# Density, volume per atom and formation energy of crystals that contain iridium

Here are 10 crystals that contain iridium, with their density, volume per atom and formation energy as calculated with MACE-MPA-0 using MACE 0.3.16.

```
crystal	structure	density (g/cm³)	volume per atom (Å³)	formation energy (eV/atom)
Hf4CoIr3Sb4	P-43m	12.4	20.51	-0.8289
Ir4SiGe3	Cm	13.1	16.04	-0.2940
Ni2Pt2IrSi4	P3m1	10.0	15.01	-0.3295
CoIr2RuSi8	Cmmm	7.2	14.86	-0.4324
NaSr3IrO6	R-3c	6.0	14.52	-2.2342
TiAlIr2	P4/mmm	13.2	14.50	-0.9082
Ti4CoNi2IrSi4	Pm	6.8	13.60	-0.8818
Ni3IrSi3Ge	Pm	8.3	13.14	-0.4976
NiIr	P3m1	16.0	12.99	0.0684
Co2Ir	C2/m	13.9	12.39	0.0526
```

NiIr tops the list for density with 16.0 g/cm³, while NaSr3IrO6 comes last with 6.0 g/cm³. Where the formation energy is higher, the density is mostly higher too. CoIr2RuSi8 and TiAlIr2 go against this tendency. CoIr2RuSi8 has the higher formation energy (-0.4324 eV/atom against -0.9082 eV/atom), yet its density is lower than that of TiAlIr2: 7.2 g/cm³ compared with 13.2 g/cm³. For density, the 5 crystals that contain silicon average 9.1 g/cm³, against 12.3 g/cm³ for the others.